Formation energy, volume per atom and maximum atomic spin moment for crystals that contain iron

This table holds formation energy, volume per atom and maximum atomic spin moment of 14 crystals that contain iron. None of it is measured. I calculated everything with PBE+U in VASP. Unlike the other columns, the mean atomic mass needs no calculation. The formula gives it.

```
crystal       structure  mean atomic mass (u)  formation energy (eV/atom)  volume per atom (Å³)  max. spin moment of an atom (μB)
Gd3FeCo            C2/m                 117.3                       -0.05                  23.8                              7.13
V2FeO3F6             C2                  26.6                       -2.58                  13.3                              4.40
GdFe4Sb12          Im-3                 108.3                       -0.17                  22.7                              6.97
MnFeAgF6           P321                  37.0                       -2.46                  14.7                              4.66
Gd3YFe4O12           Pm                  48.8                       -2.85                  11.8                              6.84
Na6Li2Fe5O10         Cm                  25.7                       -1.64                  14.0                              3.71
Li2FeNiF6           P-1                  24.2                       -2.74                  11.1                              3.77
Ca4Fe7Ni2O17         P1                  31.4                       -2.08                  11.9                              4.24
Ca3CrFeO6          R-3c                  29.5                       -2.75                  12.0                              4.19
Na4CrFe3O8          P-1                  27.5                       -1.93                  10.9                              4.28
NaFe2F7            Cmmm                  26.8                       -2.68                  12.7                              4.41
CsZnFeF6           Imma                  40.9                       -2.80                  16.6                              4.42
Li4V3FeO8          C2/m                  22.8                       -2.37                   9.4                              4.25
Li3FeNi2O6         C2/m                  24.2                       -1.66                   8.9                              4.22
```

Where the maximum atomic spin moment is larger, the mean atomic mass is mostly higher as well. One exception: V2FeO3F6 has a larger maximum atomic spin moment than Ca4Fe7Ni2O17, 4.40 μB against 4.24 μB, but its mean atomic mass is lower, 26.6 u against 31.4 u.